Computed maximum gap near the Fermi level and maximum atomic spin moment of point defects in crystals that contain gallium

Here 12 point defects in crystals that contain gallium appear with their maximum gap near the Fermi level and maximum atomic spin moment, each computed with PBEsol using the unnamed plane-wave code.

| crystal | crystal structure | defect | max. gap near the Fermi level (eV) | max. spin moment of an atom (μB) |
|---|---|---|---|---|
| ZnAlGaSe4 | I-4 | Ge-doped, cell of 35 atoms | 1.11 | 0.148 |
| Al4GaInN6 | Cm | C-doped, cell of 48 atoms | 2.00 | 0.325 |
| GaInSe2 | – | Pb-doped, sheet, cell of 32 atoms | 0.69 | 0.130 |
| ScGaIn2O6 | R3 | Sc vacancy, cell of 39 atoms | 2.16 | 0.394 |
| AlGa2N3 | Imm2 | Al vacancy, cell of 29 atoms | 1.62 | 0.447 |
| MgScGaSnN4 | Pm | Si-doped, cell of 32 atoms | 0.50 | 0.203 |
| GaN | wurtzite | Co-doped, cell of 36 atoms | 0.86 | 2.571 |
| AlGaO3 | R32 | Al vacancy, cell of 39 atoms | 3.82 | 0.328 |
| Lu3GaO6 | R-3 | Cd-doped, cell of 40 atoms | 3.34 | 0.093 |
| GaP | wurtzite | Se-doped, cell of 48 atoms | 0.61 | 0.171 |
| GaInO3 | R3c | 12.5% Zn | 1.58 | 0.094 |
| GaCuW2O8 | P2 | F-doped, cell of 24 atoms | 0.46 | 0.265 |

The table reveals no clear link between the maximum gap near the Fermi level and the maximum atomic spin moment. Of the crystals, 4 contain nitrogen. Their mean maximum atomic spin moment is 0.887 μB, compared with 0.203 μB for the rest.